The table below lists the electronic permittivity and lattice parameter a of 8 crystals of space group Fm-3m that contain oxygen, all calculated with r2SCAN+D3(BJ) in the unnamed plane-wave code.

\begin{tabular}{lrr}
\hline
crystal & electronic relative permittivity & a (Å) \\
\hline
Ba2LaSbO6 & 4.0 & 8.6416 \\
Ba2YSbO6 & 4.0 & 8.4085 \\
Ba2LuSbO6 & 4.0 & 8.3393 \\
Ba2ZrPdO6 & 6.4 & 8.1659 \\
Sr2ZrPdO6 & 5.8 & 8.0196 \\
KLiTa2O6 & 4.8 & 7.9053 \\
SrMgTi2O6 & 5.6 & 7.6958 \\
Sr2SiGeO6 & 3.9 & 7.4334 \\
\hline
\end{tabular}

The lattice parameter a runs from 7.4334 Å for Sr2SiGeO6 up to 8.6416 Å for Ba2LaSbO6. Sorting by electronic permittivity tells little about lattice parameter a. The two look unrelated in this set. The 4 crystals that contain barium have a mean lattice parameter a of 8.3888 Å, the others one of 7.7635 Å.